**Computed values of band gaps for crystals that contain indium**

Calculations with G0W0@PBEsol in VASP give the band gaps listed below for 15 crystals that contain indium. The crystal structures had been relaxed with PBEsol before these calculations. The mean atomic mass is not a result of the calculations, but follows directly from the formula.

```
crystal      structure  mean atomic mass (u)  band gap (eV)
GaInN2            R-3m                    53            1.2
GaInAg2O4         P2/m                    58            1.5
KInS2             R-3m                    55            3.0
AlInSbP          P-4m2                    74            0.6
InTlSe2         I4/mcm                   119            1.1
InAlN2            R-3m                    42            2.9
Al3InP4          P-4m2                    40            2.2
ScInO3             R3m                    42            3.5
GaInBP3           P3m1                    48            0.7
InBN2              R3m                    38            1.7
AlInO3             R3m                    38            4.0
GaInAsP            R3m                    73            1.1
AlGa2InO6           R3                    38            4.4
Na2Li2VInO6         Cm                    27            5.0
ScInN2          P4/mmm                    47            1.1
```

The band gap is largest for Na2Li2VInO6, at 5.0 eV, and smallest for AlInSbP, at 0.6 eV. The band gap broadly runs against the mean atomic mass: where the mean atomic mass is higher, the band gap is mostly smaller. One exception concerns ScInO3 and InBN2. The mean atomic mass is higher for ScInO3 (42 u) than for InBN2 (38 u), while the band gap of ScInO3, at 3.5 eV, is larger than that of InBN2, at 1.7 eV.